### Band gaps of crystals that contain gallium

The table below lists the band gaps of 11 crystals that contain gallium, calculated with G0W0@PBE in VASP. The structures were not relaxed in these runs. They had been relaxed earlier with PBEsol. Unlike the other columns, the mean atomic mass came directly from the composition. Calculations of this kind did not show whether all of these crystals could be synthesised, and some were known only as hypothetical structures.

```
crystal      structure  mean atomic mass (u)  band gap (eV)
GaInTe5            I-4                 117.5           1.25
Al3GaSb4         P-4m2                  79.7           1.32
Ga3AsP2         Cmc2_1                  57.7           1.84
GaAl3As4         P-4m2                  56.3           1.88
Al3GaAs3P           Pm                  50.8           1.89
AlGaAsP         Pmc2_1                  50.7           2.00
Al3Ga3As2P4         Cm                  47.0           1.99
Al2GaInP4         P3m1                  45.3           1.93
GaN          NiAs type                  41.9           2.13
GaAl3N4           P3m1                  25.8           4.83
Al3GaO6             R3                  24.7           7.33
```

In most cases, the crystals with the larger band gap showed the lower mean atomic mass. The trend did not hold for AlGaAsP compared with Al2GaInP4. Although AlGaAsP had the larger band gap (2.00 eV versus 1.93 eV), its mean atomic mass (50.7 u) was higher than that of Al2GaInP4 (45.3 u). The upper end of the band gap range was 7.33 eV, for Al3GaO6. The lower end was 1.25 eV, for GaInTe5.